## Calculated mean nearest-neighbour distance, layer spacing and interlayer binding energy of sheets that contain selenium

The mean nearest-neighbour distance, layer spacing and interlayer binding energy given here for 8 sheets that contain selenium are results of MACE-MPA-0+D3(BJ) calculations run in MACE 0.3.16.

| crystal | form | mean nearest-neighbour distance (Å) | layer spacing (Å) | binding energy of the two layers (J/m²) |
|---|---|---|---|---|
| Bi2Te2Se | turned 180°, Te over Bi | 3.0529 | 10.1838 | 0.4279 |
| BiSbTe2Se | turned 180°, Te over Bi | 2.9813 | 10.0296 | 0.4212 |
| Sb2Te2Se | turned 180°, Te over Sb | 2.9496 | 9.9102 | 0.4569 |
| InSe | turned 180°, Se over In | 2.6636 | 8.6061 | 0.2929 |
| GaInTeSe | parallel, Se over a hollow | 2.6393 | 8.5456 | 0.3577 |
| Ga2TeSe | turned 180°, Te over Ga | 2.5080 | 8.1397 | 0.3390 |
| Ga2SeS | turned 180°, S over a hollow | 2.4089 | 7.8916 | 0.2929 |
| SnSe2 | parallel, Se over Se | 2.7195 | 6.7022 | 0.2326 |

Bi2Te2Se has the largest mean nearest-neighbour distance in the set, 3.0529 Å, while Ga2SeS has the smallest mean nearest-neighbour distance, 2.4089 Å. Most crystals with a larger layer spacing also show a larger mean nearest-neighbour distance. GaInTeSe and SnSe2 are one exception to this tendency: GaInTeSe has the larger layer spacing (8.5456 Å against 6.7022 Å), yet its mean nearest-neighbour distance is smaller (2.6393 Å against 2.7195 Å).